# Calculated mean nearest-neighbour distance, shear modulus and bulk modulus for crystals that contain tin

Below are mean nearest-neighbour distance, shear modulus and bulk modulus of 7 crystals that contain tin. None of the values is measured. They were computed in MACE with MACE-MPA-0.

```
crystal              mean nearest-neighbour distance (Å)  shear modulus (GPa)  bulk modulus (GPa)
SrSnPb2 (P4/mmm)                                   3.526                 17.3                33.4
BaSnTe2 (R-3m)                                     3.327                 18.8                33.4
Ni3Ag3Sn2 (Pm)                                     2.625                 23.2                78.2
NbSn3Se2S6 (Cm)                                    2.562                 20.0                33.9
SiSn (Imm2)                                        2.545                 18.2                55.8
Ba3TaSn2O9 (P4/mmm)                                2.232                 81.2               110.3
Sc2SiSnO7 (Cm)                                     1.835                 45.6               117.4
```

No crystal here exceeds SrSnPb2 in mean nearest-neighbour distance, at 3.526 Å. None falls below Sc2SiSnO7, at 1.835 Å. The mean nearest-neighbour distance and the bulk modulus tend to move in opposite directions. Crystals with a larger mean nearest-neighbour distance mostly have a lower bulk modulus. Ni3Ag3Sn2 goes against this trend. Its mean nearest-neighbour distance is larger than that of NbSn3Se2S6, 2.625 Å against 2.562 Å. Yet its bulk modulus is higher, 78.2 GPa against 33.9 GPa.